### Computed formation energy, lattice parameter a and density for crystals of space group I4mm that contain tin

Calculated values of the formation energy, lattice parameter a and density for 13 crystals of space group I4mm that contain tin are summarized below. The calculations used SevenNet-0 as implemented in SevenNet. The column for the mean atomic mass is derived from the formula rather than from the calculations.

| crystal | mean atomic mass (u) | formation energy (eV/atom) | a (Å) | density (g/cm³) |
|---|---|---|---|---|
| ZrGe2SnO6 | 45.12 | -1.74 | 5.7270 | 5.373 |
| K2La2Zr3SnO12 | 47.02 | -2.93 | 5.8704 | 5.422 |
| K2La2ZrSn3O12 | 49.77 | -2.41 | 5.8221 | 5.888 |
| Ba3SrZr2Sn2O12 | 55.57 | -2.75 | 5.9634 | 6.199 |
| TiSnPb2O6 | 67.70 | -1.87 | 5.7139 | 8.359 |
| ZrSnPb2O6 | 72.03 | -1.96 | 5.8898 | 8.175 |
| Zr2HfSnPb4O12 | 75.02 | -2.24 | 5.8951 | 8.443 |
| SnPbSO2 | 77.99 | -0.86 | 3.7549 | 7.725 |
| HfSnPb2O6 | 80.76 | -2.02 | 5.8547 | 9.360 |
| Sr2Mn2ZnSn3 | 88.33 | -0.13 | 4.3547 | 5.446 |
| La4Sn3PbO4 | 98.58 | -2.21 | 5.8629 | 6.823 |
| Cu2AgAuSn2 | 111.56 | -0.05 | 4.1948 | 9.828 |
| La4SnPb3O4 | 113.33 | -2.18 | 5.9260 | 7.565 |

A higher formation energy is mostly accompanied by a smaller lattice parameter a in this set, though not in every case. ZrSnPb2O6 runs against this trend. Its formation energy is higher than that of K2La2ZrSn3O12 (-1.96 eV/atom against -2.41 eV/atom), yet its lattice parameter a is larger (5.8898 Å against 5.8221 Å).

The 6 crystals that contain zirconium have a mean lattice parameter a of 5.8613 Å, the others one of 5.0946 Å. The largest lattice parameter a in the table belongs to Ba3SrZr2Sn2O12 (5.9634 Å), and the smallest to SnPbSO2 (3.7549 Å). In the series TiSnPb2O6 5.7139 Å, ZrSnPb2O6 5.8898 Å, HfSnPb2O6 5.8547 Å, only one element changes, moving down a group of the periodic table, but the lattice parameter a does not change in one direction throughout.

Calculations of this kind do not show whether all of these crystals can be made, and some of them exist only on paper.